This section looks at 7 films with (311) faces. For each of them, the work function, mean nearest-neighbour distance, surface energy and density of states near the Fermi level were calculated with PBEsol, using GPAW 26.7.0.

| crystal | crystal structure | film | work function (eV) | mean nearest-neighbour distance (Å) | surface energy (J/m²) | DOS within 0.2 eV of the Fermi level (states/eV per atom) |
|---|---|---|---|---|---|---|
| Ta(311) | bcc | 6.4 Å | 4.0 | 2.69 | 3.02 | 1.3 |
| Rh(311) | fcc | 12.5 Å | 4.9 | 2.62 | 2.83 | 1.5 |
| Nb(311) | bcc | 4.5 Å | 3.8 | 2.62 | 2.69 | 1.3 |
| AuGe2(311) | fluorite | 5.6 Å | 4.6 | 2.57 | 0.74 | 0.4 |
| Pt(311) | fcc | 5.9 Å | 6.0 | 2.53 | 2.17 | 1.2 |
| Cu(311) | fcc | 9.7 Å | 4.6 | 2.48 | 1.89 | 0.3 |
| Mo(311) | bcc | 3.8 Å | 4.3 | 2.39 | 3.26 | 1.0 |

- Among these crystals, the density of states near the Fermi level is highest for Rh(311) (1.5 states/eV per atom) and lowest for Cu(311) (0.3 states/eV per atom).
- There is a general tendency for the density of states near the Fermi level and the mean nearest-neighbour distance to rise together, so a higher density of states near the Fermi level usually comes with a larger mean nearest-neighbour distance.
- An exception is Rh(311): its density of states near the Fermi level is higher than that of Ta(311) (1.5 states/eV per atom against 1.3 states/eV per atom), yet its mean nearest-neighbour distance is smaller (2.62 Å against 2.69 Å).